# Table of calculated mean nearest-neighbour distance and density: crystals that contain germanium

The values in this table come from PET-OMAD-S calculations in UPET and cover the mean nearest-neighbour distance and density of 12 crystals that contain germanium. The formula alone fixes the mean atomic mass, so this column is not a calculated result.

```
crystal,structure,mean nearest-neighbour distance (Å),mean atomic mass (u),density (g/cm³)
Si5GeN8,Cc,1.740,23.22,3.6
Si2Ge3C,P3m1,2.157,47.68,4.4
GeSn2C,I2_12_12_1,2.248,80.52,6.4
SiGe,Pmma,2.381,50.36,3.9
Si3Ge4Sn,Amm2,2.425,61.69,4.5
Pd5Si3Ge2,C2/m,2.435,76.16,8.2
GaRu3Ge2,P6/mmm,2.535,86.37,8.8
PdGe,NiAs type,2.551,89.53,9.0
CaCu2Ge2,I4/mmm,2.562,62.49,6.1
TaWSi2Ge2,F222,2.585,94.37,10.7
BeGeBi2,P3m1,2.588,124.90,7.5
LaAl2Ge2,P-3m1,2.663,67.63,5.1
```

Crystals with a higher mean atomic mass mostly have a larger mean nearest-neighbour distance as well. PdGe departs from this tendency: its mean atomic mass is higher than that of LaAl2Ge2 (89.53 u against 67.63 u), yet its mean nearest-neighbour distance is smaller (2.551 Å against 2.663 Å). Si5GeN8 marks the lower end of the mean nearest-neighbour distance values with 1.740 Å, and LaAl2Ge2 the upper end with 2.663 Å.